### Calculated values of Young's modulus, transverse speed of sound and bulk modulus for crystals that contain oxygen

For 8 crystals that contain oxygen, the Young's modulus, transverse speed of sound and bulk modulus were calculated with SevenNet-0+D3(BJ) using SevenNet. The results are given in the table below.

```
crystal             Young's modulus (GPa)  transverse speed of sound (km/s)  bulk modulus (GPa)
Sc2ZnSiO6 (P2_1/c)                 190.27                               3.9               183.3
La3YZr4O14 (R-3m)                  200.37                               3.6               161.6
In2SiGeO7 (Imma)                   217.95                               3.5               218.2
In4SiGe3O14 (R-3m)                 217.86                               3.5               213.2
SrZr2PbO6 (Cmmm)                   204.75                               3.5               154.4
Ba2Hf2S3O3 (Fmmm)                  155.96                               3.0               118.8
RbK2Nb3O9 (P3m1)                    81.88                               2.5               118.9
ScInCu2O4 (C2/m)                    83.41                               2.3               131.5
```

With 217.95 GPa, In2SiGeO7 showed the highest Young's modulus of all entries. At the other end, the Young's modulus of RbK2Nb3O9 was 81.88 GPa. A tendency was seen for the bulk modulus to be higher in crystals with a higher Young's modulus. The trend was broken by SrZr2PbO6 and Sc2ZnSiO6: although the Young's modulus was higher for SrZr2PbO6 (204.75 GPa) than for Sc2ZnSiO6 (190.27 GPa), the bulk modulus of SrZr2PbO6 was lower, at 154.4 GPa against 183.3 GPa. For the 3 crystals that contain silicon, the Young's modulus averaged 208.69 GPa. The other crystals averaged 145.27 GPa.